# Single layers: ionisation energy, band gap and electron affinity

For 6 single layers, the ionisation energy, band gap and electron affinity were calculated with LDA using PySCF 2.15.1. The results are given below. The crystal structures had been relaxed beforehand with r2SCAN.

```
crystal    ionisation energy (eV)  band gap (eV)  electron affinity (eV)
GeSnSe2S2                   6.329          0.384                    5.95
GaTe                        5.126          0.962                    4.16
AlGa3Te4                    5.126          1.038                    4.09
Al3GaTe4                    5.029          1.285                    3.74
AlGaTe2                     5.116          1.296                    3.82
AlTe                        4.964          1.447                    3.52
```

- Where the band gap is larger, the electron affinity is usually smaller.
- AlGaTe2 and Al3GaTe4 run against this tendency: AlGaTe2 has the larger band gap (1.296 eV against 1.285 eV), yet its electron affinity is larger (3.82 eV against 3.74 eV).
- The band gap ranges from 0.384 eV for GeSnSe2S2 to 1.447 eV for AlTe.